Using GPAW 26.7.0, the maximum atomic spin moment and density of the 7 crystals of three elements collected in this table were computed with LDA. As for the mean atomic mass, it is fixed by the formula and does not depend on the calculations.

| crystal | mean atomic mass (u) | max. spin moment of an atom (μB) | density (g/cm³) |
|---|---|---|---|
| MnZnO2 (P-6m2) | 38.08 | 4.2 | 5.54 |
| NbReS4 (P-6m2) | 67.89 | 0.0 | 6.56 |
| Fe2CoGe (F-43m) | 60.81 | 2.5 | 9.31 |
| MnCoNi2 (C2/m) | 57.81 | 0.7 | 9.67 |
| Co2CuAg (Pmm2) | 72.32 | 1.6 | 10.08 |
| CoPt3O6 (Cmmm) | 74.02 | 2.5 | 11.63 |
| MnAu2Sn (Heusler) | 141.90 | 3.7 | 13.54 |

Among these crystals, MnAu2Sn has the highest density, 13.54 g/cm³, and MnZnO2 the lowest density, 5.54 g/cm³. Moving to entries with a higher mean atomic mass, one usually finds that the density is higher as well.

This does not hold for NbReS4 compared with MnCoNi2. With a higher mean atomic mass, 67.89 u versus 57.81 u, NbReS4 nonetheless has a lower density, 6.56 g/cm³ versus 9.67 g/cm³. Although its atoms are heavier, NbReS4 is the less dense of the two, because they take up more room, with a volume per atom of 17.2 Å³ against 9.9 Å³ for MnCoNi2. Density is the mean atomic mass divided by the volume per atom, and here the difference in volume outweighs the difference in mass.